**Estimated Vickers hardness, longitudinal speed of sound and transverse speed of sound calculated for crystals that contain antimony**

Using SevenNet with SevenNet-l3i5, we computed the estimated Vickers hardness, longitudinal speed of sound and transverse speed of sound of 17 crystals that contain antimony, and the table reports the results.

```
crystal        structure  estimated Vickers hardness (GPa)  longitudinal speed of sound (km/s)  transverse speed of sound (km/s)
Ga3InSb4           P-43m                                 2                                 3.1                             1.746
GaIn2Sb3            P3m1                                 2                                 3.2                             1.604
AlGa2InSb4            Cm                                 2                                 3.3                             1.796
Al2Ga2InSb5           C2                                 3                                 3.5                             1.853
Ga4In2Sb4AsP          Pm                                 3                                 3.6                             1.947
GaAlSb2           Pmc2_1                                 3                                 3.6                             1.931
In6Sb3AsP2          Pmm2                                 3                                 3.7                             1.912
Al4InSb5              Cm                                 2                                 3.8                             1.913
AlGa2InSb2As2         Cm                                 3                                 3.9                             2.074
AlIn4SbAs4            Cm                                 3                                 3.9                             2.042
In4SbAsP2           Pmm2                                 4                                 3.9                             2.157
Ga4Sb2AsP            R3m                                 4                                 4.0                             2.203
Ga4In2SbAs4P          Pm                                 4                                 4.2                             2.310
InB4Sb5               Cm                                 5                                 4.3                             2.439
Al5InSb2As4         C222                                 4                                 4.7                             2.447
Al3BSb2As2          Pmm2                                 4                                 4.8                             2.462
Al3SbAs2              Cm                                 4                                 5.0                             2.656
```

The longitudinal speed of sound and the transverse speed of sound broadly rise together: a higher longitudinal speed of sound usually goes with a higher transverse speed of sound. Compared with Ga4In2Sb4AsP, Al4InSb5 has a higher longitudinal speed of sound (3.8 km/s versus 3.6 km/s) but a transverse speed of sound that is lower (1.913 km/s versus 1.947 km/s), contrary to the general tendency. Among these crystals, Al3SbAs2 has the highest transverse speed of sound, 2.656 km/s, and GaIn2Sb3 the lowest, 1.604 km/s.